Minimum direct gap and surface energy of films that contain tin

Calculated values of the minimum direct gap and surface energy are reported for 7 films that contain tin. All calculations were performed with VASP 6.6.1 at the r2SCAN level.

| crystal | crystal structure | film | minimum direct gap (eV) | surface energy (J/m²) |
|---|---|---|---|---|
| Mg2SnS3(10-10) | P-3m1 | 6.6 Å | 2.731 | 0.479 |
| BaSnS2(010) | P2_1/c | 12.1 Å | 2.363 | 0.249 |
| BaAg2SnS4(010) | I222 | 10.7 Å | 1.607 | 0.289 |
| Sn2Pb3Se4S(11-20) | R3m | 4.2 Å | 1.573 | 0.173 |
| Sn2Te5(010) | C2/m | 4.3 Å | 1.271 | 0.256 |
| SnPbSe2(11-20) | R-3m | 8.7 Å | 1.203 | 0.222 |
| Si2GeSnC2(11-20) | P3m1 | 3.5 Å | 1.153 | 0.881 |

No clear relation between minimum direct gap and surface energy is apparent in this set. With 0.881 J/m², the surface energy of Si2GeSnC2(11-20) is the highest in the set. The lowest surface energy, 0.173 J/m², is calculated for Sn2Pb3Se4S(11-20).